LAMMPS was used to calculate surface energy and mean nearest-neighbour distance at the MEAM level for 10 films with (311) faces, and the table reports the values obtained.

| crystal | crystal structure | film | surface energy (J/m²) | mean nearest-neighbour distance (Å) |
|---|---|---|---|---|
| NiCu2(311) | fluorite | 11.4 Å | 1.21 | 2.36 |
| MnNi3(311) | Cu3Au type | 4.2 Å | 2.00 | 2.42 |
| CoCu2(311) | fluorite | 8.2 Å | -0.17 | 2.43 |
| Co(311) | fcc | 13.8 Å | 2.29 | 2.45 |
| Cu3Pt(311) | Cu3Au type | 6.6 Å | 1.67 | 2.51 |
| Fe3Pt(311) | Cu3Au type | 6.6 Å | 2.71 | 2.53 |
| Pd(311) | fcc | 3.5 Å | 1.56 | 2.64 |
| Pt(311) | fcc | 7.1 Å | 2.15 | 2.66 |
| Rh(311) | fcc | 12.5 Å | 2.95 | 2.69 |
| Ir(311) | fcc | 3.5 Å | 3.03 | 2.71 |

On the whole, mean nearest-neighbour distance follows surface energy. Entries with a higher surface energy mostly show a larger mean nearest-neighbour distance. The tendency does not hold for Co(311) compared with Pd(311). Although the surface energy of Co(311) is higher (2.29 J/m² against 1.56 J/m²), its mean nearest-neighbour distance, 2.45 Å, is smaller than the 2.64 Å of Pd(311). The largest mean nearest-neighbour distance in the table belongs to Ir(311) (2.71 Å), the smallest to NiCu2(311) (2.36 Å).